# Crystals that contain zinc: Debye temperature, Young's modulus and Poisson's ratio

The table lists Debye temperature, Young's modulus and Poisson's ratio for 10 crystals that contain zinc. All values were obtained from Stillinger-Weber calculations in LAMMPS.

```
crystal	structure	elastic Debye temperature (K)	Young's modulus (GPa)	Poisson's ratio
ZnHg3Te2Se2	Cm	166.2	48	0.341
ZnCdHgTe3	P1	174.0	48	0.326
ZnCd2Te3	C2	195.8	53	0.308
Zn4CdTe4Se	Imm2	219.1	60	0.317
Zn6Te5Se	P31m	226.8	62	0.326
Zn8Cd2Te5Se4S	Pm	255.1	75	0.313
Zn7CdTe4Se2S2	Pm	278.7	85	0.320
Zn8Cd2Te3Se4S3	Pm	282.4	83	0.308
ZnCd5SeS5	P3m1	324.3	99	0.242
Zn3Cd5SeS7	R3m	333.1	99	0.271
```

The highest Debye temperature in the table belongs to Zn3Cd5SeS7 (333.1 K), the lowest to ZnHg3Te2Se2 (166.2 K). A higher Young's modulus mostly goes with a higher Debye temperature, though not in every case. This does not hold for Zn7CdTe4Se2S2 and Zn8Cd2Te3Se4S3: Zn7CdTe4Se2S2 has the higher Young's modulus (85 GPa against 83 GPa), but its Debye temperature is lower (278.7 K against 282.4 K).